Below are 16 arsenic-doped crystals that contain oxygen with their distance to the site's neighbours, gap between filled and empty levels, change in volume per atom and substitution energy. I computed every value in the unnamed code at the r2SCAN+rVV10 level.

```
crystal    crystal structure                      defect  mean distance to neighbours (Å)  gap between filled and empty levels (eV)  change in volume (%)  substitution energy (eV)
V2O5                    Pmmn  As-doped, cell of 28 atoms                            1.722                                     0.000                  4.20                     2.292
WO3                   P4/nmm  As-doped, cell of 32 atoms                            1.778                                     0.000                 -2.41                     6.980
PbTiO3                  P4mm  As-doped, cell of 40 atoms                            1.918                                     0.669                  2.01                     7.471
AlAgO2              P6_3/mmc  As-doped, cell of 32 atoms                            2.068                                     0.303                  3.56                     7.601
MgAl2O4                 Cmcm  As-doped, cell of 70 atoms                            2.095                                     4.407                  1.93                     7.529
ZnAl2O4               spinel  As-doped, cell of 56 atoms                            2.112                                     3.096                  1.79                     7.482
BiFeO3                   R3c  As-doped, cell of 40 atoms                            2.160                                     0.606                  3.06                     2.735
ZnGaNO                Pca2_1  As-doped, cell of 32 atoms                            2.292                                     1.321                  4.58                     2.499
ZnAlNO                Pmc2_1  As-doped, cell of 32 atoms                            2.311                                     0.327                  4.98                     7.568
BaTiO3                  Amm2  As-doped, cell of 40 atoms                            2.368                                     0.319                  5.39                     8.651
LiNbO2              P6_3/mmc  As-doped, cell of 32 atoms                            2.406                                     0.000                  8.39                     7.478
BaSrTi2O6                R3m  As-doped, cell of 30 atoms                            2.432                                     0.000                  6.41                     8.186
Pt2Bi2O7               Fd-3m  As-doped, cell of 44 atoms                            2.473                                     0.914                 -0.53                     0.733
Ca2SnO4                 Pbam  As-doped, cell of 28 atoms                            2.645                                     0.561                  6.30                     6.692
ThSeO                 P4/nmm  As-doped, cell of 24 atoms                            3.247                                     0.000                  0.33                     2.669
Bi2TeO2               I4/mmm  As-doped, cell of 25 atoms                            3.698                                     0.000                 -0.83                     1.685
```

The distance to the site's neighbours and the gap between filled and empty levels appear unrelated in this set of crystals. As-doped AlAgO2 and As-doped MgAl2O4 have nearly the same distance to the site's neighbours (2.068 Å and 2.095 Å), but clearly different gap between filled and empty levels: 0.303 eV against 4.407 eV. I treat every defect as neutral, and the energies are given for exchange of atoms with the pure elements.